For 17 crystals of space group P4/mmm, the elastic constant C33 and transverse speed of sound were calculated with PET-OMAD-S using UPET 0.3.1. The results are collected in the following table.

| crystal | C33 (GPa) | transverse speed of sound (km/s) |
|---|---|---|
| Cs2AuPCl6 | 31 | 1.78 |
| PbBi | 59 | 0.90 |
| LuYTl6 | 63 | 1.13 |
| Cd2Sn2TeSe3 | 107 | 1.89 |
| SrAuO2 | 113 | 2.25 |
| Pb2SeS | 130 | 1.71 |
| TiIn | 143 | 2.69 |
| Al3Ag | 159 | 2.68 |
| AlCuAgPt | 170 | 2.22 |
| Ti2NbAl5 | 183 | 4.08 |
| ZrTaAl2 | 194 | 2.86 |
| In2Pt8Bi | 222 | 1.68 |
| CuRe | 321 | 1.99 |
| AgRu3 | 329 | 3.12 |
| AlRh2W | 339 | 3.21 |
| VWSi2Ge2 | 394 | 3.96 |
| TaNbN2 | 712 | 3.59 |

There is a general tendency for the transverse speed of sound to be higher in crystals with a higher elastic constant C33. One departure from the trend concerns In2Pt8Bi and SrAuO2. With an elastic constant C33 of 222 GPa, In2Pt8Bi lies above SrAuO2 at 113 GPa, but its transverse speed of sound, 1.68 km/s, is lower than that of SrAuO2, 2.25 km/s. The highest transverse speed of sound in the table belongs to Ti2NbAl5 (4.08 km/s), the lowest to PbBi (0.90 km/s). Whether all of these crystals can actually be prepared is not determined by the calculations, and several of them exist only on paper.